### Table of films that contain sulfur with electron affinity, ionisation energy, surface energy and minimum direct gap

This table holds electron affinity, ionisation energy, surface energy and minimum direct gap of 11 films that contain sulfur. None of it is measured. I calculated everything with r2SCAN in GPAW.

```
crystal	crystal structure	film	electron affinity (eV)	ionisation energy (eV)	surface energy (J/m²)	minimum direct gap (eV)
K2S(111)	antifluorite	4.3 Å	0.876	3.2	0.20	2.5
BaSnS2(010)	P2_1/c	18.1 Å	1.846	4.0	0.25	2.3
Pb4Te3S(100)	C2/m	7.3 Å	4.846	5.2	0.59	0.5
HgS(110)	zinc blende	12.5 Å	5.027	5.8	0.24	0.8
MgS(001)	rock salt	7.8 Å	2.342	5.8	0.51	4.0
Cd3SeS2(010)	Imm2	18.8 Å	4.513	6.0	0.46	1.5
SnS2(001)	Fd-3m	7.9 Å	4.861	6.2	0.39	1.4
CdZnS2(11-20)	R3m	7.9 Å	3.877	6.3	0.43	2.4
ZnS(110)	zinc blende	7.7 Å	3.318	6.3	0.54	3.0
CdS(11-20)	wurtzite	8.3 Å	4.125	6.4	0.42	2.3
TiSnS4(110)	Imma	7.5 Å	5.520	6.4	0.36	0.9
```

A larger electron affinity tends to go with a smaller minimum direct gap, though not in every case. One exception: MgS(001) has a larger electron affinity than K2S(111), 2.342 eV against 0.876 eV, but its minimum direct gap is larger, 4.0 eV against 2.5 eV.

ZnS(110) and BaSnS2(010) break the tendency too. ZnS(110) has the larger electron affinity (3.318 eV against 1.846 eV), yet its minimum direct gap is larger (3.0 eV against 2.3 eV). MgS(001) has the largest minimum direct gap in the table, 4.0 eV. Pb4Te3S(100) has the smallest, 0.5 eV.